Computed values for crystals of space group Cmcm that contain oxygen: formation energy and net spin moment per atom

Calculations with PBEsol in VASP gave the formation energy and net spin moment per atom of 16 crystals of space group Cmcm that contain oxygen. The table below shows the results. The mean atomic mass comes from the formula alone, not from the calculations.

```
crystal   formation energy (eV/atom)  net moment per atom (μB)  mean atomic mass (u)
Mn2O3                          -1.49                     1.494                 31.57
CeGdCuO4                       -2.79                     1.067                 60.70
GdScCuO4                       -2.69                     0.999                 47.11
MnSeO4                         -0.97                     0.833                 32.98
BaCoSeO                        -1.40                     0.722                 72.81
FeSO4                          -1.31                     0.667                 25.32
SrCoSeO                        -1.40                     0.651                 60.38
CrPO4                          -2.17                     0.500                 24.49
CrSbO4                         -1.47                     0.480                 39.63
CaCoSeO                        -1.35                     0.409                 48.50
FeSeO4                         -0.93                     0.347                 33.14
Rb2FeO4                        -1.45                     0.286                 41.54
MgCdNiO3                       -1.40                     0.255                 40.57
BaMoO3                         -2.27                     0.254                 56.26
VZnO3                          -2.03                     0.200                 32.86
CaIrO3                         -1.79                     0.092                 56.06
```

The net spin moment per atom of Mn2O3 is 1.494 μB. This is the largest value in the table. The net spin moment per atom of CaIrO3 is the smallest, at 0.092 μB. These crystals show no clear trend in the net spin moment per atom with the mean atomic mass. Going down the group gives the series CaCoSeO 0.409 μB, SrCoSeO 0.651 μB, BaCoSeO 0.722 μB. The net spin moment per atom grows at every step. The mean atomic mass is almost equal for MnSeO4 (32.98 u) and VZnO3 (32.86 u). The net spin moment per atom is not: 0.833 μB against 0.200 μB.